Calculated band gaps of crystals that contain gallium

The table lists the band gaps of 16 crystals that contain gallium, calculated with PBEsol+D3 in GPAW 26.7.0. Relaxation of the structures was done first, with r2SCAN+D3(BJ). The mean atomic mass is not a calculated result. It follows from the formula.

| crystal | structure | mean atomic mass (u) | band gap (eV) |
|---|---|---|---|
| Ga8Se5S3 | P3m1 | 65.55 | 1.057 |
| Ga4Se3S | Cm | 68.48 | 1.052 |
| GaTe | C2/m | 98.66 | 0.940 |
| GaSe | P-6m2 | 74.35 | 0.885 |
| Ga7InSe7S | P3m1 | 74.23 | 0.810 |
| Ga2TeS | R3m | 74.78 | 0.594 |
| GaB5P3N3 | Amm2 | 21.56 | 0.469 |
| Ga4In4Se7S | P3m1 | 82.69 | 0.458 |
| GaInSe2 | R3m | 85.62 | 0.386 |
| GaIn3Se4 | Pm | 91.26 | 0.324 |
| GaIn5Te3Se3 | Cm | 105.29 | 0.272 |
| GaIn3Te2SeS | P3m1 | 97.55 | 0.188 |
| Ga2TeSe | P-6m2 | 86.50 | 0.175 |
| GaIn3Te2Se2 | P3m1 | 103.42 | 0.150 |
| GaB2N3 | P-6m2 | 22.23 | 0.000 |
| Ga8P3N5 | P3m1 | 45.05 | 0.000 |

Knowing the band gap of a crystal in this table says little about its mean atomic mass. The 3 crystals that contain nitrogen have a mean band gap of 0.156 eV, the others one of 0.561 eV.